Each row gives one of 12 crystals that contain aluminium, with the Young's modulus and maximum zone-centre phonon frequency without LO shift calculated with SevenNet-0 in SevenNet 0.13.0.

```
crystal            structure  Young's modulus (GPa)  max. phonon at Γ, no LO shift (cm⁻¹)
YAlO3       cubic perovskite                  282.1                                780.56
Sc6AlN7                 C2/m                  270.6                                669.26
AlInO3                   R3m                  201.6                                637.99
Al2Ga2SnO8              C2/m                  179.9                                740.19
Al2Co5                  R-3m                  151.0                                404.66
TiAl8Co4              I4/mmm                  137.2                                400.01
Al3CoNiRh               P3m1                  113.1                                278.59
MnAl4Pt               I4/mmm                   90.3                                324.13
Al2Co              CdI2 type                   83.9                                352.09
Na2AlNiF7               Imma                   83.7                                566.30
AlRhMo                  Pmmm                   76.0                                406.98
AlIn4Sb5                 I-4                   34.2                                265.20
```

The highest Young's modulus is found for YAlO3 and the lowest for AlIn4Sb5, with 282.1 GPa and 34.2 GPa. A higher maximum zone-centre phonon frequency without LO shift mostly goes with a higher Young's modulus. One exception is AlRhMo. It has a higher maximum zone-centre phonon frequency without LO shift than Al3CoNiRh, 406.98 cm⁻¹ against 278.59 cm⁻¹, but a lower Young's modulus, 76.0 GPa against 113.1 GPa. A further exception: Na2AlNiF7 has a higher maximum zone-centre phonon frequency without LO shift than TiAl8Co4 (566.30 cm⁻¹ against 400.01 cm⁻¹), while the Young's modulus of Na2AlNiF7 (83.7 GPa) is lower than that of TiAl8Co4 (137.2 GPa). A mean Young's modulus of 221.2 GPa holds for the 3 crystals that contain oxygen, and one of 115.6 GPa for the others.